# Computed formation energy, Debye temperature and bulk modulus of crystals that contain oxygen

The table below lists the formation energy, Debye temperature and bulk modulus of 14 crystals that contain oxygen. All values were calculated with SevenNet-0 in SevenNet 0.13.0.

| crystal | structure | formation energy (eV/atom) | elastic Debye temperature (K) | bulk modulus (GPa) |
|---|---|---|---|---|
| Si2N2O | Cmc2_1 | -1.69 | 820.3 | 138 |
| SiCO4 | F-43m | -1.74 | 788.4 | 195 |
| ZrTiNbO6 | P3m1 | -2.83 | 583.0 | 211 |
| ZnAl4CdO8 | F-43m | -2.55 | 577.6 | 182 |
| ZrSi2GeN4O2 | P1 | -1.40 | 473.2 | 95 |
| HfO2 | Pca2_1 | -3.57 | 462.9 | 201 |
| Ca2LuRuO6 | C2/m | -2.50 | 446.3 | 145 |
| TaNbO4 | Pmmm | -2.55 | 437.6 | 219 |
| Ba2ZrHfSO5 | Imma | -3.05 | 434.3 | 140 |
| Na3LiH8Cl4O4 | C2/m | -1.40 | 338.0 | 20 |
| Zn2CuO3 | P3m1 | -1.11 | 332.4 | 127 |
| Ba2Cu3AgO4 | C2/m | -1.33 | 245.7 | 62 |
| Hf2N2O | I4/mmm | -2.22 | 241.4 | 133 |
| Bi4PIO4 | C2/m | -0.87 | 220.6 | 51 |

Broadly, the formation energy moves against the bulk modulus: a higher bulk modulus mostly goes with a lower formation energy. One exception is SiCO4. Its bulk modulus is higher than that of Ba2ZrHfSO5 (195 GPa against 140 GPa), yet its formation energy is higher (-1.74 eV/atom against -3.05 eV/atom). For the 3 crystals that contain hafnium, the mean formation energy comes to -2.95 eV/atom. The remaining crystals give a mean of -1.82 eV/atom. A similar bulk modulus does not guarantee a similar formation energy. For Si2N2O and Ba2ZrHfSO5 the bulk modulus is 138 GPa and 140 GPa, while the formation energy is -1.69 eV/atom and -3.05 eV/atom. The formation energy ranges from -3.57 eV/atom for HfO2 to -0.87 eV/atom for Bi4PIO4.